**Table of density of states near the Fermi level and lattice parameter a for crystals of space group Pm that contain carbon**

For 6 crystals of space group Pm that contain carbon, the density of states near the Fermi level and lattice parameter a were calculated with PBEsol in CP2K 2026.2 and collected in the table below. The column of mean atomic mass was derived from the chemical formula alone and was not calculated.

```
crystal    DOS within 0.2 eV of the Fermi level (states/eV per atom)  mean atomic mass (u)   a (Å)
Ta2WCN2                                                          0.1                    98  5.1259
Ta2RuCN2                                                         0.5                    84  4.9931
Ta2VCN2                                                          0.3                    75  5.0532
Nb2WCN2                                                          0.2                    68  5.1605
V2WCN2                                                           0.3                    54  4.9281
Si3Ge3SnC                                                        0.2                    54  6.6809
```

The lattice parameter a was largest for Si3Ge3SnC and smallest for V2WCN2, with values of 6.6809 Å and 4.9281 Å. Where the density of states near the Fermi level was higher, the lattice parameter a was mostly smaller. Si3Ge3SnC and Ta2WCN2 did not fit this. The density of states near the Fermi level of Si3Ge3SnC was higher (0.2 states/eV per atom against 0.1 states/eV per atom), but its lattice parameter a, 6.6809 Å, was larger than the 5.1259 Å of Ta2WCN2. The lattice parameter a did not change in one direction along the series V2WCN2 4.9281 Å, Nb2WCN2 5.1605 Å, Ta2WCN2 5.1259 Å, although only one element moved down its group.